Calculated Young's modulus, maximum zone-centre phonon frequency without LO shift and mean nearest-neighbour distance of crystals of space group P2/m

This section collects Young's modulus, maximum zone-centre phonon frequency without LO shift and mean nearest-neighbour distance for 11 crystals of space group P2/m. All values are my own SevenNet-0+D3(BJ) results from SevenNet 0.13.0.

| crystal | Young's modulus (GPa) | max. phonon at Γ, no LO shift (cm⁻¹) | mean nearest-neighbour distance (Å) |
|---|---|---|---|
| AlInCu2O4 | 112.13 | 686.6 | 1.8984 |
| Li6LaYP4 | 94.90 | 436.4 | 2.5406 |
| ZrHf2TiS8 | 63.21 | 338.2 | 2.4947 |
| Li6LaYSb4 | 55.67 | 346.0 | 2.7834 |
| ZrSnS4 | 45.23 | 316.5 | 2.5736 |
| Li6LaYBi4 | 42.42 | 337.1 | 2.8536 |
| TaSbF8 | 38.87 | 681.4 | 1.9597 |
| BiSbTe3 | 35.98 | 156.9 | 3.0486 |
| MgZnCl4 | 28.98 | 280.3 | 2.4660 |
| CaZnCl4 | 26.48 | 275.6 | 2.5104 |
| ZnCdCl4 | 25.63 | 238.0 | 2.5045 |

The Young's modulus is highest for AlInCu2O4 and lowest for ZnCdCl4. Where the Young's modulus is higher, the maximum zone-centre phonon frequency without LO shift tends to be higher too. ZrHf2TiS8 goes against this. Its Young's modulus is higher than that of TaSbF8 (63.21 GPa against 38.87 GPa), yet its maximum zone-centre phonon frequency without LO shift is lower (338.2 cm⁻¹ against 681.4 cm⁻¹). BiSbTe3 and CaZnCl4 likewise go against the tendency. Although BiSbTe3 has the higher Young's modulus of the two, at 35.98 GPa versus 26.48 GPa for CaZnCl4, its maximum zone-centre phonon frequency without LO shift of 156.9 cm⁻¹ is lower than that of CaZnCl4, which is 275.6 cm⁻¹. I find a mean Young's modulus of 27.03 GPa for the 3 crystals that contain chlorine and of 61.05 GPa for the remainder.